The rows hold 12 crystals with the half-Heusler structure that contain platinum. Their density and lattice parameter a are calculated values, obtained with PBEsol in VASP 6.6.1.

| crystal | density (g/cm³) | a (Å) |
|---|---|---|
| InPtSn | 10.84 | 6.403 |
| AlCuPt | 10.30 | 5.689 |
| LiPtSi | 8.38 | 5.670 |
| GaInPt | 10.74 | 6.170 |
| CePtBi | 11.69 | 6.763 |
| GdPtBi | 12.48 | 6.686 |
| HfPtSn | 12.33 | 6.424 |
| NbTlPt | 13.41 | 6.248 |
| ZnPtSi | 9.87 | 5.790 |
| MnPtP | 9.68 | 5.778 |
| YPtAs | 9.37 | 6.336 |
| NbInPt | 11.24 | 6.197 |

At the top for density stands NbTlPt, with 13.41 g/cm³. At the bottom stands LiPtSi, with 8.38 g/cm³. Lattice parameter a and density go together, as a rule. A larger lattice parameter a mostly comes with a higher density. Exceptions exist. Take CePtBi: its lattice parameter a, 6.763 Å, is larger than that of NbTlPt, 6.248 Å. Yet its density, 11.69 g/cm³, is lower than that of NbTlPt, 13.41 g/cm³.